For 10 crystals that contain hafnium we calculated the band gaps with PBE in CP2K 2026.2, and the results are in the table below. The structures used here come from an earlier relaxation with r2SCAN. The mean atomic mass is simply derived from the formula, so it does not depend on the calculations.

| crystal | mean atomic mass (u) | band gap (eV) |
|---|---|---|
| ZrHfO4 (P-4m2) | 55.62 | 4.37 |
| HfSiO4 (Fmmm) | 45.10 | 4.29 |
| ZrHf2SnO8 (I-42m) | 57.91 | 3.93 |
| Hf3SnO8 (P-4m2) | 65.18 | 2.67 |
| HfZn4SiO8 (I-4) | 42.58 | 2.50 |
| HfTa2V2C5 (Immm) | 70.23 | 0.00 |
| HfGe3Sn2S9 (Cmmm) | 61.49 | 0.00 |
| HfTiCN (R3m) | 63.09 | 0.00 |
| Hf2NbPb3O9 (P4/mmm) | 81.03 | 0.00 |
| Hf3CN2 (Cmcm) | 95.92 | 0.00 |

Crystals that contain oxygen (6 of them) have a mean band gap of 2.96 eV, compared with 0.00 eV for the others. There is a rough trend that the band gap is smaller where the mean atomic mass is higher. ZrHfO4 and HfZn4SiO8 go the other way. Although the mean atomic mass of ZrHfO4 (55.62 u) is higher than that of HfZn4SiO8 (42.58 u), the band gap of ZrHfO4 (4.37 eV) is larger than that of HfZn4SiO8 (2.50 eV).